These are calculated values, not measured ones: formation energy and volume per atom for 10 crystals of space group Pm, computed with PBE using GPAW 26.7.0. The mean atomic mass is not a calculated result. It follows directly from the chemical formula.

```
crystal	formation energy (eV/atom)	volume per atom (Å³)	mean atomic mass (u)
In4SbAs2N	0.009	26.882	93
Ga3SbAs2	-0.266	25.936	80
NiPt2IrSi4	-0.623	14.447	94
Ta4CoNi3Si4	-0.688	13.528	89
PtIrSiGe	-0.566	15.620	122
Ge2SnN4	0.183	14.047	46
Ni2PdRuGe4	-0.318	14.795	77
ZrTiH2	-0.372	11.546	35
GaGeSnSb3Te8	-0.056	30.662	118
Co2Ni2PtSi3	-0.292	12.476	64
```

There is a tendency for the mean atomic mass to be higher where the volume per atom is larger. An exception to this is Ga3SbAs2 compared with NiPt2IrSi4. Its volume per atom is larger (25.936 Å³ against 14.447 Å³), and still its mean atomic mass (80 u) is lower than that of NiPt2IrSi4 (94 u).